The table lists the formation energy, lattice parameter a and basal-plane Drude plasma energy of 8 crystals of space group R-3m that contain copper, calculated with PBE in VASP.

| crystal | formation energy (eV/atom) | a (Å) | basal-plane Drude plasma energy (eV) |
|---|---|---|---|
| Co2NiCu | 0.071 | 2.4897 | 6.62 |
| Co3Cu | 0.067 | 2.4958 | 6.49 |
| NiCu | 0.012 | 2.5152 | 5.88 |
| Cu3Rh | 0.034 | 2.6334 | 6.77 |
| CuMo3 | 0.391 | 2.7286 | 7.09 |
| CuPt | -0.164 | 2.7419 | 7.36 |
| AlCu | -0.120 | 2.7837 | 7.44 |
| Al3Cu | -0.063 | 2.8343 | 9.61 |

A larger lattice parameter a tends to go with a higher basal-plane Drude plasma energy. One exception is NiCu compared with Co2NiCu: a larger lattice parameter a (2.5152 Å against 2.4897 Å), but a lower basal-plane Drude plasma energy (5.88 eV against 6.62 eV). The highest basal-plane Drude plasma energy belongs to Al3Cu at 9.61 eV, the lowest basal-plane Drude plasma energy to NiCu at 5.88 eV.